### Minimum optical phonon frequency, shear modulus and bulk modulus for a set of crystals that contain tantalum

Collected here are the minimum optical phonon frequency, shear modulus and bulk modulus of 11 crystals that contain tantalum, as obtained from PET-OMat-S calculations in UPET.

| crystal | min. optical phonon at Γ (cm⁻¹) | shear modulus (GPa) | bulk modulus (GPa) |
|---|---|---|---|
| Ta3Nb4N7 (I4mm) | 42 | 107.15 | 297.3 |
| TaNb3N4 (Cmmm) | -285 | 59.50 | 277.3 |
| TaW3 (Ama2) | 99 | 101.68 | 257.3 |
| Ta2NbAl9 (C2/m) | 111 | 90.40 | 128.2 |
| ScTaPd2Si2 (R3m) | 81 | 48.42 | 140.1 |
| TaRuPb2O6 (Fm-3m) | -98 | 62.63 | 177.0 |
| TaNb3Sb2As2 (Cm) | 90 | 73.43 | 145.3 |
| TaCr3CN3 (P3m1) | 130 | 182.92 | 276.9 |
| HfTa2C3 (P-3m1) | 102 | 189.44 | 281.1 |
| Ta3Si3Ge5C (P3m1) | 30 | 16.95 | 85.8 |
| TaNbN2 (P4/mmm) | -288 | 63.63 | 281.0 |

Of all the entries, TaCr3CN3 reaches the highest minimum optical phonon frequency and TaNbN2 the lowest minimum optical phonon frequency, at 130 cm⁻¹ and -288 cm⁻¹ respectively. On the whole, a higher minimum optical phonon frequency goes with a higher shear modulus in this table. An exception to the tendency is found in ScTaPd2Si2 and TaNbN2, where the minimum optical phonon frequency is higher for ScTaPd2Si2 (81 cm⁻¹ versus -288 cm⁻¹) while the shear modulus of ScTaPd2Si2 is lower (48.42 GPa versus 63.63 GPa). A mean minimum optical phonon frequency of -100 cm⁻¹ is found for the 4 crystals that contain nitrogen, compared with 59 cm⁻¹ for the others. By convention, imaginary phonon frequencies are listed in the table as negative values. Any such value shows that the structure is unstable in this form. Some of these crystals exist only on paper, and calculations like these do not show which of them can be made.